This screening covers 20 films with (001) faces. For each crystal, the work function and density of states near the Fermi level were computed at the PBE level using Quantum ESPRESSO 7.5. The crystal structures were relaxed beforehand with PBEsol.

<table>
<tr><th>crystal</th><th>crystal structure</th><th>film</th><th>work function (eV)</th><th>DOS within 0.2 eV of the Fermi level (states/eV per atom)</th></tr>
<tr><td>Ti2N(001)</td><td>I4_1/amd</td><td>13.2 Å</td><td>3.559</td><td>0.58</td></tr>
<tr><td>TiSi2(001)</td><td>Fddd</td><td>8.5 Å</td><td>3.707</td><td>0.74</td></tr>
<tr><td>VNi2(001)</td><td>Immm</td><td>18.8 Å</td><td>4.890</td><td>1.04</td></tr>
<tr><td>NaNiSe2(001)</td><td>C2/c</td><td>4.9 Å</td><td>4.877</td><td>0.71</td></tr>
<tr><td>ScS(001)</td><td>rock salt</td><td>10.3 Å</td><td>2.794</td><td>0.64</td></tr>
<tr><td>Ta(001)</td><td>bcc</td><td>16.4 Å</td><td>3.818</td><td>1.12</td></tr>
<tr><td>Hf2Ag(001)</td><td>I4/mmm</td><td>5.9 Å</td><td>3.842</td><td>2.08</td></tr>
<tr><td>AlAuHg(001)</td><td>–</td><td>9 Å, Hg at the surface</td><td>4.527</td><td>0.38</td></tr>
<tr><td>Ni(001)</td><td>fcc</td><td>13.9 Å</td><td>4.932</td><td>1.64</td></tr>
<tr><td>PtSi(001)</td><td>Pnma</td><td>11.9 Å</td><td>4.718</td><td>0.32</td></tr>
<tr><td>AlAu2(001)</td><td>–</td><td>9 Å, Au at the surface</td><td>4.719</td><td>0.31</td></tr>
<tr><td>CuRu(001)</td><td>–</td><td>7 Å, Ru at the surface</td><td>5.251</td><td>1.12</td></tr>
<tr><td>PdGe(001)</td><td>Pnma</td><td>12.4 Å</td><td>4.445</td><td>0.40</td></tr>
<tr><td>MoSi2(001)</td><td>I4/mmm</td><td>3.9 Å</td><td>4.391</td><td>1.25</td></tr>
<tr><td>TiW4(001)</td><td>C2/m</td><td>8.2 Å</td><td>4.092</td><td>0.94</td></tr>
<tr><td>Cu(001)</td><td>fcc</td><td>7.1 Å</td><td>4.525</td><td>0.32</td></tr>
<tr><td>NbPt2(001)</td><td>Immm</td><td>16.9 Å</td><td>5.221</td><td>0.77</td></tr>
<tr><td>Ni3Se4(001)</td><td>C2/m</td><td>5.3 Å</td><td>5.117</td><td>0.83</td></tr>
<tr><td>NaYBi(001)</td><td>I4/mmm</td><td>8.3 Å</td><td>3.101</td><td>0.58</td></tr>
<tr><td>NiSi(001)</td><td>Pnma</td><td>5.5 Å</td><td>4.259</td><td>0.59</td></tr>
</table>

The density of states near the Fermi level of Hf2Ag(001) is the highest in this set, at 2.08 states/eV per atom. At the other end, AlAu2(001) has a density of states near the Fermi level of 0.31 states/eV per atom. The data give no sign of a systematic connection between density of states near the Fermi level and work function. NaYBi(001) and NiSi(001) are almost equal in density of states near the Fermi level. They are far apart in work function: 3.101 eV against 4.259 eV. Their values of density of states near the Fermi level are 0.58 states/eV per atom and 0.59 states/eV per atom.